VASP 6.6.1 calculations with G0W0@PBE gave the band gaps of the 9 crystals of space group Amm2 set out in the table. The crystal structures had been relaxed beforehand with PBE. Unlike the other columns, the mean atomic mass is not a computed quantity but follows from the formula.

| crystal | mean atomic mass (u) | band gap (eV) |
|---|---|---|
| NaNbO3 | 32.78 | 3.596 |
| Al4AsP3 | 34.47 | 2.068 |
| BaSrTi2O6 | 41.67 | 3.405 |
| ZrTiSn2O6 | 47.25 | 2.277 |
| SrTi2PbO6 | 48.65 | 3.922 |
| Ga4AsP3 | 55.84 | 1.874 |
| HfGeO3 | 59.82 | 3.551 |
| SrHfO3 | 62.82 | 5.394 |
| In4AsP3 | 78.39 | 0.583 |

Band gap runs from 0.583 eV for In4AsP3 up to 5.394 eV for SrHfO3. Sorting by band gap does not bring the mean atomic mass into any recognisable order here.

Taking only the 6 crystals that contain oxygen gives a mean band gap of 3.691 eV. The rest of the table gives 1.508 eV. With a band gap of 3.596 eV, NaNbO3 is very near HfGeO3 at 3.551 eV. The mean atomic mass is another matter: 32.78 u against 59.82 u.